The table lists the band gap, electron affinity, ionisation energy and surface energy of 17 films that contain tellurium. All values were calculated with PBEsol in the unnamed code.

| crystal | crystal structure | film | band gap (eV) | electron affinity (eV) | ionisation energy (eV) | surface energy (J/m²) |
|---|---|---|---|---|---|---|
| RbTlTe(010) | Pnma | 5.1 Å | 1.52 | 1.361 | 2.88 | 0.18 |
| Zn4CdTeSe4(11-20) | R3m | 4.1 Å | 2.32 | 3.405 | 5.72 | 0.25 |
| ZnTe(110) | zinc blende | 15.0 Å | 1.60 | 3.526 | 5.13 | 0.34 |
| Zn2Hg3Te4Se(11-20) | R3m | 4.4 Å | 1.66 | 3.579 | 5.24 | 0.14 |
| Zn4CdTe4Se(100) | Imm2 | 8.6 Å | 1.72 | 3.606 | 5.32 | 0.33 |
| Sb4Te3Se3(010) | C2/m | 4.2 Å | 1.35 | 3.725 | 5.07 | 0.23 |
| Zn5Te4Se(11-20) | R3m | 6.4 Å | 1.52 | 3.767 | 5.29 | 0.35 |
| CdPb3Te4(11-20) | R-3m | 4.5 Å | 1.13 | 3.795 | 4.93 | 0.22 |
| Mg2Cd3Te3Se2(010) | Cm | 8.9 Å | 1.83 | 3.803 | 5.63 | 0.33 |
| Pb5Te4Se(110) | I4/mmm | 9.6 Å | 0.66 | 3.849 | 4.51 | 0.22 |
| Hg5Te2Se2S(11-20) | R3m | 4.4 Å | 1.19 | 4.015 | 5.21 | 0.13 |
| Ge3SnTe2Se2(010) | Cm | 8.2 Å | 0.58 | 4.067 | 4.65 | 0.29 |
| CdTe(110) | zinc blende | 20.6 Å | 1.03 | 4.200 | 5.23 | 0.27 |
| Sc2GeTe3Se(010) | Imm2 | 8.7 Å | 0.26 | 4.235 | 4.50 | 0.38 |
| Pt2TeSe2S(010) | Cm | 3.8 Å | 0.58 | 4.242 | 4.83 | 0.61 |
| Cd6TeS5(100) | C2 | 12.6 Å | 1.26 | 4.443 | 5.70 | 0.42 |
| WTeO6(10-10) | R-3 | 4.4 Å | 1.15 | 7.585 | 8.73 | 0.64 |

The largest band gap in the table is that of Zn4CdTeSe4(11-20). The smallest is that of Sc2GeTe3Se(010). The band gap and the electron affinity tend to move in opposite directions. A larger band gap mostly comes with a smaller electron affinity. Cd6TeS5(100) and Pb5Te4Se(110) do not fit the tendency. Cd6TeS5(100) has a larger band gap (1.26 eV, against 0.66 eV for Pb5Te4Se(110)). Its electron affinity is larger all the same (4.443 eV, against 3.849 eV). Likewise, compare Mg2Cd3Te3Se2(010) with RbTlTe(010). The band gap of Mg2Cd3Te3Se2(010) is 1.83 eV, and that of RbTlTe(010) is 1.52 eV. The larger band gap belongs to Mg2Cd3Te3Se2(010). The electron affinity of Mg2Cd3Te3Se2(010) is nevertheless larger, with 3.803 eV against 1.361 eV. CdPb3Te4(11-20) and WTeO6(10-10) have nearly the same band gap: 1.13 eV and 1.15 eV. Their electron affinity differs clearly: 3.795 eV against 7.585 eV.